## Computed outward shift of the neighbours, maximum shift of a host atom, maximum gap near the Fermi level and defect formation energy for point defects in crystals that contain carbon

For 8 point defects in crystals that contain carbon I ran PBE calculations in GPAW 26.7.0 to get the outward shift of the neighbours, maximum shift of a host atom, maximum gap near the Fermi level and defect formation energy. The values are in the table.

| crystal | crystal structure | defect | mean outward shift of neighbours (Å) | max. shift of a host atom (Å) | max. gap near the Fermi level (eV) | defect formation energy (eV) |
|---|---|---|---|---|---|---|
| SiC | P6_3mc | C vacancy (site 2 of 2), −0.75% biaxial strain in the (0001) plane, cell of 31 atoms | 0.0 | 0.1 | 0.58 | 3.929 |
| VGaC2 | R3m | C vacancy (next to 1 Ga and 3 V), cell of 27 atoms | 0.0 | 0.1 | 0.32 | 1.442 |
| TiSiC2 | R3m | Si-on-Ti antisite, cell of 28 atoms | -0.1 | 0.1 | 1.44 | 0.056 |
| Si4SnC5 | P3m1 | C vacancy (site 3 of 5), cell of 29 atoms | -0.1 | 0.2 | 1.30 | 0.162 |
| GeC7 | P-43m | C-on-Ge antisite, cell of 64 atoms | -0.2 | 0.2 | 2.44 | -5.299 |
| SiC7 | P-42m | C vacancy (site 2 of 3), −1% biaxial strain in the (001) plane, cell of 31 atoms | 0.0 | 0.3 | 0.92 | 3.081 |
| Si3Ge2C5 | P3m1 | C-on-Ge antisite (site 1 of 2), cell of 40 atoms | -0.3 | 0.3 | 1.61 | 2.373 |
| SnC | wurtzite | Sn-on-C antisite, cell of 36 atoms | 0.4 | 0.4 | 0.36 | 1.296 |

The C-on-Ge antisite in GeC7 has the largest maximum gap near the Fermi level in the table (2.44 eV), and the C vacancy in VGaC2 has the smallest maximum gap near the Fermi level (0.32 eV). The maximum gap near the Fermi level and the outward shift of the neighbours tend to move in opposite directions in this table, although a few rows break the pattern. One exception is the C-on-Ge antisite in GeC7: its maximum gap near the Fermi level is larger than that of the C-on-Ge antisite in Si3Ge2C5 (2.44 eV against 1.61 eV), yet its outward shift of the neighbours is larger (-0.2 Å against -0.3 Å).